### Density of states near the Fermi level, maximum atomic spin moment and maximum atomic orbital moment of crystals that contain cobalt

This table covers 13 crystals that contain cobalt. Their density of states near the Fermi level, maximum atomic spin moment and maximum atomic orbital moment were calculated with PBEsol+SOC using VASP. The geometries used here come from an earlier relaxation with PBEsol. The column of mean atomic masses is taken from the formulas and not from the calculations.

```
crystal     structure  DOS within 0.2 eV of the Fermi level (states/eV per atom)  max. spin moment of an atom (μB)  mean atomic mass (u)  max. orbital moment of an atom (μB)
CoPt3      Cu3Au type                                                       1.38                              1.84                 161.0                                0.057
CoPt           P4/mmm                                                       1.16                              1.79                 127.0                                0.088
CdCo           P6/mmm                                                       0.78                              1.40                  85.7                                0.084
CoAg             R-3m                                                       1.15                              1.76                  83.4                                0.094
CoPd             Pmma                                                       1.10                              1.89                  82.7                                0.088
Co7Pt           Fm-3m                                                       1.15                              1.76                  76.0                                0.077
YCo2      cubic Laves                                                       1.33                              0.98                  68.9                                0.088
Co3InN          Pm-3m                                                       0.69                              0.83                  61.1                                0.038
Ga2Fe4Co         R-3m                                                       0.80                              2.15                  60.3                                0.049
CoNi        CsCl type                                                       1.78                              1.66                  58.8                                0.099
MnCo        CsCl type                                                       0.90                              2.73                  56.9                                0.041
MnCo2Si       Heusler                                                       0.30                              2.93                  50.2                                0.027
CoO         rock salt                                                       1.98                              2.35                  37.5                                0.175
```

The density of states near the Fermi level and the maximum atomic orbital moment mostly rise together in this table. Compared with CoPd, CoPt3 has a higher density of states near the Fermi level, 1.38 states/eV per atom against 1.10 states/eV per atom. Even so, its maximum atomic orbital moment of 0.057 μB is smaller than that of CoPd, 0.088 μB. CoO shows the largest maximum atomic orbital moment in the table (0.175 μB), while MnCo2Si shows the smallest (0.027 μB).